We consider 12 crystals of four elements. Their minimum direct gap and effective electron mass were calculated with SIESTA 5.4.2 at the PBEsol level and are listed below. Before the present calculations, all structures were relaxed with PBE.

```
crystal             minimum direct gap (eV)  electron mass (mₑ)
Zn2Ga2CdO6 (R3m)                        0.4                0.13
Ge3PbSe3S (R3m)                         0.5                0.44
Zn4CdSeS4 (R3m)                         0.7                0.13
BaSn2PbO6 (P4/mmm)                      1.1                0.17
YAlInN3 (Imm2)                          1.1                0.15
CaZnPt3O8 (R3m)                         1.3                1.24
Mg2Zn3SeS4 (R3m)                        1.8                0.17
ZrSnPb2O6 (Pmm2)                        1.9                0.46
HfSnPb2O6 (Pmm2)                        2.0                0.43
AlGa2InO6 (R3)                          2.4                0.23
LuYSc2O6 (P4/mmm)                       2.5                0.53
SrHf2SnO6 (Pmm2)                        3.1                1.31
```

The minimum direct gap is largest for SrHf2SnO6, at 3.1 eV, and smallest for Zn2Ga2CdO6, at 0.4 eV. A tendency can be seen in the table: a larger minimum direct gap mostly comes with a larger effective electron mass.

Compare AlGa2InO6 with CaZnPt3O8. The minimum direct gap is larger for AlGa2InO6 (2.4 eV, against 1.3 eV), while the effective electron mass of AlGa2InO6 is smaller (0.23 mₑ, against 1.24 mₑ). Comparing Mg2Zn3SeS4 with Ge3PbSe3S yields one more exception: the minimum direct gap is larger for Mg2Zn3SeS4 (1.8 eV) than for Ge3PbSe3S (0.5 eV), but the effective electron mass of Mg2Zn3SeS4 (0.17 mₑ) is smaller than that of Ge3PbSe3S (0.44 mₑ). Of the crystals in the table, 8 contain oxygen. Their mean minimum direct gap is 1.8 eV, and that of the others 1.0 eV. Some of these crystals exist only on paper, and calculations of this kind do not show whether all of them can be made.